The table below lists the elastic constant C33 and formation energy of 13 crystals that contain titanium, all calculated with MACE-MPA-0 in MACE.

| crystal | C33 (GPa) | formation energy (eV/atom) |
|---|---|---|
| TiAlCu2 (P4mm) | 156 | −0.2108 |
| Ti7Al4Ru3 (P4mm) | 131 | −0.4967 |
| TiNiGe (P4/nmm) | 189 | −0.6135 |
| Ti4In2SiO (P-3m1) | 185 | −0.7871 |
| TiNbS4 (P-4m2) | 147 | −0.7985 |
| TiAg2HgO4 (P-3m1) | 230 | −1.0721 |
| Ti2NbN3 (I4/mmm) | 519 | −1.5080 |
| ZrTi2N2O (I4mm) | 314 | −1.9494 |
| LaTiSO6 (P312) | 262 | −2.3846 |
| Ca2TiSiO6 (P4/mmm) | 320 | −3.1106 |
| Sr3Ti2NbO9 (P4/mmm) | 313 | −3.1850 |
| Hf2TiNbO8 (P-42m) | 439 | −3.2836 |
| Ce2TiO6 (P-3m1) | 240 | −3.3336 |

The formation energy ranges from −3.3336 eV/atom for Ce2TiO6 up to −0.2108 eV/atom for TiAlCu2. Crystals with a higher elastic constant C33 mostly have a lower formation energy, though not in every case. A case that breaks the pattern is Ti2NbN3. Its elastic constant C33 is higher than that of Ce2TiO6 (519 GPa vs. 240 GPa), and still its formation energy is higher, −1.5080 eV/atom against −3.3336 eV/atom for Ce2TiO6. Split the table by whether the crystals contain oxygen: the 8 that do average −2.3882 eV/atom in formation energy, the others −0.7255 eV/atom.